This table holds calculated values for 12 crystals of space group R3m. It gives their minimum optical phonon frequency and density. MACE-MPA-0 in MACE 0.3.16 was used. The column for mean atomic mass follows directly from each formula.

| crystal | min. optical phonon at Γ (cm⁻¹) | density (g/cm³) | mean atomic mass (u) |
|---|---|---|---|
| MgMnSe2 | 46.92 | 3.7 | 59.30 |
| CaSnO2 | 135.08 | 4.6 | 47.70 |
| MgCdO2 | 89.95 | 4.8 | 42.18 |
| CdAl2O4 | 90.07 | 4.9 | 32.91 |
| TiCrSiN | 131.06 | 5.2 | 35.49 |
| ZnCdTe2 | 32.10 | 5.4 | 108.25 |
| ZnCdO2 | 62.93 | 6.0 | 52.45 |
| Hg2BiCl | −30.63 | 7.3 | 161.40 |
| TaNb3P3C | 46.64 | 7.8 | 70.58 |
| Co2Cu3AgSn2 | 14.27 | 9.2 | 81.72 |
| Ti2Pt2SiGe | 81.11 | 9.3 | 97.77 |
| Ni3PtPb4 | −60.95 | 12.5 | 149.99 |

The minimum optical phonon frequency ranges from −60.95 cm⁻¹ for Ni3PtPb4 to 135.08 cm⁻¹ for CaSnO2. The mean atomic mass and the minimum optical phonon frequency tend to move in opposite directions. A higher mean atomic mass mostly goes with a lower minimum optical phonon frequency. CaSnO2 is an exception. Its mean atomic mass is higher than that of CdAl2O4 (47.70 u against 32.91 u). But its minimum optical phonon frequency is higher: 135.08 cm⁻¹ against 90.07 cm⁻¹.

Negative entries in the phonon table are imaginary frequencies. Where one appears, the structure is not stable in this form. Whether all of these crystals can be made is not settled by these calculations. Some are only on paper.